# Computed elastic constant C11 and shear modulus of crystals that contain silver

For 9 crystals that contain silver, the table gives the elastic constant C11 and shear modulus as calculated with PET-MAD-S 1.6. The calculations were run in UPET.

| crystal | structure | C11 (GPa) | shear modulus (GPa) |
|---|---|---|---|
| Cu2AgAu | I4/mmm | 177.57 | 37 |
| MgAg | CsCl type | 80.16 | 29 |
| Ag3Au2 | R-3m | 149.79 | 27 |
| ScAg3Bi2Se6 | P-3m1 | 98.49 | 20 |
| AgBiO2 | R-3m | 117.49 | 17 |
| Zn2In3Ag3 | P-6m2 | 68.01 | 15 |
| BaLaAg4 | F-43m | 62.69 | 14 |
| NaAgCl2 | R-3m | 50.85 | 11 |
| TlAgGeF6 | F-43m | 74.39 | 10 |

- On the whole, the shear modulus tends to be higher where the elastic constant C11 is higher.
- This does not hold for AgBiO2 and MgAg. Although AgBiO2 has a higher elastic constant C11, 117.49 GPa against 80.16 GPa, its shear modulus of 17 GPa is lower than the 29 GPa of MgAg.
- Cu2AgAu has the highest shear modulus in the table, 37 GPa, and TlAgGeF6 the lowest, 10 GPa.